## Table of minimum direct gaps, crystals that contain sulfur

We calculated minimum direct gaps for 11 crystals that contain sulfur. The runs used HSE06+D3(BJ) in VASP. Results are in the table. Before these calculations, the structures were relaxed with r2SCAN+D3(BJ). Unlike the other columns, mean atomic mass is not a calculated value. It is set by the formula.

```
crystal	structure	minimum direct gap (eV)	mean atomic mass (u)
WS2	P6_3/mmc	2.2	82.65
HfS2	Pa-3	1.5	80.87
ZrS2	CdI2 type	2.4	51.78
SnSeS	P2/m	1.7	76.58
GaInS2	P6_3mc	2.0	62.17
InS	R3m	1.7	73.44
GeS2	P3_121	3.1	45.58
WS2	R3m	2.3	82.65
AsS	C2/c	2.5	53.49
CS2	Pbcn	3.9	25.38
Sb2S3	Pnma	2.0	67.94
```

Sorting by mean atomic mass roughly reverses the order by minimum direct gap. A higher mean atomic mass mostly means a smaller minimum direct gap. The trend fails for WS2 (P6_3/mmc) and InS. Of the two, WS2 (P6_3/mmc) has the higher mean atomic mass, at 82.65 u against 73.44 u. Yet its minimum direct gap of 2.2 eV is larger than the 1.7 eV of InS. Compare also WS2 (R3m) with SnSeS. The mean atomic mass is higher for WS2 (R3m) (82.65 u) than for SnSeS (76.58 u). The minimum direct gap does not follow. It is larger for WS2 (R3m) (2.3 eV) than for SnSeS (1.7 eV). CS2 has the largest minimum direct gap in the table, at 3.9 eV. HfS2 has the smallest, at 1.5 eV.